Entries: 12 crystals of space group I4/mmm. Columns: volume per atom and density, as calculated with MACE-MPA-0 in MACE 0.3.16. The mean atomic mass is not a calculated result. It follows from the formula.

\begin{tabular}{lrrr}
\hline
crystal & volume per atom (Å³) & density (g/cm³) & mean atomic mass (u) \\
\hline
Zr2HfO6 & 11.254 & 7.49 & 50.8 \\
Ni2Cu & 11.280 & 8.88 & 60.3 \\
ZrTa2N3 & 11.493 & 11.92 & 82.5 \\
Y2PdO4 & 13.397 & 6.17 & 49.7 \\
Ti2Pb3O7 & 13.731 & 8.36 & 69.1 \\
ZrFe2Si2 & 13.954 & 6.17 & 51.8 \\
Hf2Pb3O7 & 15.227 & 9.91 & 90.9 \\
Zr2Pb3O7 & 15.652 & 8.10 & 76.3 \\
Al8CoCu2Ru & 16.053 & 4.34 & 41.9 \\
NbMo4 & 16.521 & 9.58 & 95.3 \\
K2PdH4 & 17.912 & 2.50 & 26.9 \\
CsFe2As2 & 22.073 & 5.93 & 78.9 \\
\hline
\end{tabular}

Where the density is higher, the mean atomic mass is higher in most cases. Zr2HfO6 and CsFe2As2 run against this: Zr2HfO6 has the higher density (7.49 g/cm³ against 5.93 g/cm³), yet its mean atomic mass is lower, 50.8 u against 78.9 u. Volume per atom: 22.073 Å³ for CsFe2As2, 11.254 Å³ for Zr2HfO6. This alone explains why CsFe2As2 is the less dense crystal even with heavier atoms, since density is mean atomic mass over volume per atom. Replacing one element by the next one down its group moves the density up at some steps and down at others: Ti2Pb3O7 8.36 g/cm³, Zr2Pb3O7 8.10 g/cm³, Hf2Pb3O7 9.91 g/cm³. The density spans 2.50 g/cm³ (K2PdH4) to 11.92 g/cm³ (ZrTa2N3).